Comparing bulk modulus, Debye temperature, longitudinal speed of sound and lattice parameter a across crystals with the cubic perovskite structure

To get a feel for how such data can be read, we start from a table of 14 crystals with the cubic perovskite structure. Their bulk modulus, Debye temperature, longitudinal speed of sound and lattice parameter a were calculated with SevenNet-0 in SevenNet 0.13.0.

| crystal | bulk modulus (GPa) | elastic Debye temperature (K) | longitudinal speed of sound (km/s) | a (Å) |
|---|---|---|---|---|
| YAlO3 | 197 | 699.42 | 8.081 | 3.7165 |
| CaGeO3 | 171 | 705.86 | 8.048 | 3.7899 |
| NdCuO3 | 190 | 490.81 | 6.304 | 3.8340 |
| InFeO3 | 124 | 365.38 | 5.241 | 3.8474 |
| SrGeO3 | 162 | 620.46 | 7.136 | 3.8590 |
| BaGeO3 | 145 | 524.26 | 6.295 | 3.9839 |
| LaScO3 | 162 | 539.37 | 6.966 | 4.0771 |
| ScInO3 | 124 | 306.05 | 5.542 | 4.0793 |
| SrHfO3 | 168 | 495.09 | 6.353 | 4.1412 |
| SrPbO3 | 103 | 377.96 | 5.017 | 4.2896 |
| CsCdF3 | 54 | 262.36 | 4.014 | 4.5680 |
| CsBaH3 | 13 | 185.81 | 2.775 | 5.1039 |
| RbCdBr3 | 26 | 158.86 | 3.071 | 5.5753 |
| CsTlI3 | 11 | 67.63 | 1.736 | 6.2737 |

- Reading down the column, we find that the bulk modulus is highest for YAlO3, at 197 GPa, and lowest for CsTlI3, at 11 GPa.
- There is a clear trend between the longitudinal speed of sound and the bulk modulus. On the whole, the crystals with a higher longitudinal speed of sound also show a higher bulk modulus.
- The comparison of SrGeO3 with NdCuO3 goes against the trend. Although SrGeO3 has the higher longitudinal speed of sound of the two, 7.136 km/s rather than 6.304 km/s, its bulk modulus is lower: 162 GPa against 190 GPa.
- Averaged over the 10 crystals that contain oxygen, the bulk modulus is 155 GPa. For all the other crystals, the average is 26 GPa.